Computed volume per atom and density for a set of crystals that contain cadmium

The 17 crystals that contain cadmium below are listed with their volume per atom and density, computed by PBE in VASP 6.6.1. The mean atomic mass is not a calculated result. It follows from the chemical formula.

```
crystal,structure,volume per atom (Å³),density (g/cm³),mean atomic mass (u)
CdCl3,R-3m,27.57,3.3,54.69
CdS4,P4/mmm,23.44,3.4,48.13
Be2CdS,Fmmm,17.24,3.9,40.62
ZnCdF4,P4/mmm,15.51,4.5,42.30
CdP2C,P-4m2,16.49,4.7,46.59
MgCd2S3,P-3m1,19.87,4.8,57.55
CdGeAs2,R3m,27.06,5.1,83.72
Cd2Se3S,R-3m,25.54,5.4,82.30
Zn3CdTe4,P1,31.20,5.4,102.37
CdAg2SiTe4,I-4,32.41,5.6,108.33
BaCd3Se4,Pm-3m,28.51,5.8,98.81
MgCd5Se6,P4/mmm,23.27,6.3,88.35
ZnCd4S,P4/mmm,23.55,6.4,91.18
CdGe3,I4/mmm,20.71,6.6,82.57
CdTe3,Cu3Au type,28.43,7.2,123.80
CdBi2,P6_3/mmc,33.08,8.9,176.79
KCd2Os3,P6/mmm,19.87,11.6,139.10
```

CdBi2 has the largest volume per atom in the table, 33.08 Å³. The smallest is that of ZnCdF4, 15.51 Å³. The table shows a broad positive relation between volume per atom and mean atomic mass: a larger volume per atom usually accompanies a higher mean atomic mass. Counter to this, CdCl3 combines a larger volume per atom than KCd2Os3 (27.57 Å³ against 19.87 Å³) with a lower mean atomic mass (54.69 u against 139.10 u).